### Table of mean nearest-neighbour distance, density of states near the Fermi level and Fermi velocity for crystals of three elements

The following table holds results for 6 crystals of three elements, namely their mean nearest-neighbour distance, density of states near the Fermi level and Fermi velocity. These were computed with PBEsol in VASP.

| crystal | structure | mean nearest-neighbour distance (Å) | DOS within 0.2 eV of the Fermi level (states/eV per atom) | mean Fermi velocity (×10⁵ m/s) |
|---|---|---|---|---|
| Zn2AuGe | F-43m | 2.774 | 0.5 | 9.659 |
| In2CuSn | Pm | 2.906 | 0.4 | 8.915 |
| MgNiBi | half-Heusler | 2.676 | 0.5 | 6.788 |
| CoNi2Cu | Pmm2 | 2.427 | 1.1 | 2.443 |
| NiReP | half-Heusler | 2.363 | 1.0 | 2.142 |
| CuHgO2 | P3m1 | 1.990 | 0.8 | 1.911 |

The two ends of the mean nearest-neighbour distance column are In2CuSn, whose value of 2.906 Å is the largest, and CuHgO2, whose value of 1.990 Å is the smallest. As a general tendency, the mean nearest-neighbour distance and the Fermi velocity rise together: crystals whose mean nearest-neighbour distance is larger usually have a higher Fermi velocity. One exception is In2CuSn compared with Zn2AuGe: its mean nearest-neighbour distance is larger, 2.906 Å against 2.774 Å, but its Fermi velocity of 8.915 ×10⁵ m/s is lower than the 9.659 ×10⁵ m/s of Zn2AuGe.